The values below are calculated, not measured. They give the densities of states near the Fermi level of 6 crystals of space group P3m1, from LDA runs in VASP. Before these calculations, all structures had been relaxed with r2SCAN+rVV10. Unlike the other columns, the mean atomic mass follows directly from the formula.

| crystal | DOS within 0.2 eV of the Fermi level (states/eV per atom) | mean atomic mass (u) |
|---|---|---|
| HfSi3Ge2C2 | 0.29 | 54 |
| SiGe3C2 | 0.29 | 45 |
| GaBPN | 0.17 | 31 |
| GaBSbN | 0.33 | 54 |
| SiSn3C2 | 0.29 | 68 |
| GaBAsN | 0.22 | 42 |

Of all crystals here, GaBSbN has the highest density of states near the Fermi level. Its value is 0.33 states/eV per atom. The lowest density of states near the Fermi level belongs to GaBPN, with 0.17 states/eV per atom. The mean atomic mass and the density of states near the Fermi level tend to rise together. A higher mean atomic mass usually comes with a higher density of states near the Fermi level.

Compare SiSn3C2 and GaBSbN: mean atomic mass 68 u and 54 u, density of states near the Fermi level 0.29 states/eV per atom and 0.33 states/eV per atom. Here the crystal with the higher mean atomic mass has the lower density of states near the Fermi level, against the trend. The series GaBPN 0.17 states/eV per atom, GaBAsN 0.22 states/eV per atom, GaBSbN 0.33 states/eV per atom replaces one element by heavier members of its group. The density of states near the Fermi level rises each time. Of the crystals here, 3 contain boron. For them the mean density of states near the Fermi level is 0.24 states/eV per atom, against 0.29 states/eV per atom for the others.